We calculated the volume per atom and density of 12 elemental crystals with PBE. The runs were done in the unnamed plane-wave code. The table below collects the results.

```
crystal,structure,volume per atom (Å³),density (g/cm³)
Ta,P3_121,18.26,16.45
Rb,C2/c,92.81,1.53
Cl,P6_3/mmc,23.25,2.53
Si,P4/mmm,16.17,2.88
Se,P4/mmm,30.24,4.34
Y,C2/m,32.88,4.49
As,P6_3mc,30.09,4.13
Ge,P3_212,20.03,6.02
C,P6_522,6.22,3.21
P,P-4n2,21.03,2.45
In,P-62m,28.02,6.80
C,Pmna,7.82,2.55
```

Among these crystals, the density is highest for Ta (16.45 g/cm³). It is lowest for Rb (1.53 g/cm³). No systematic dependence of the density on the volume per atom appears in these data. The relation used is simple. Density equals the mean atomic mass divided by the volume per atom. In units of u and Å³, the result times 1.6605 is in g/cm³.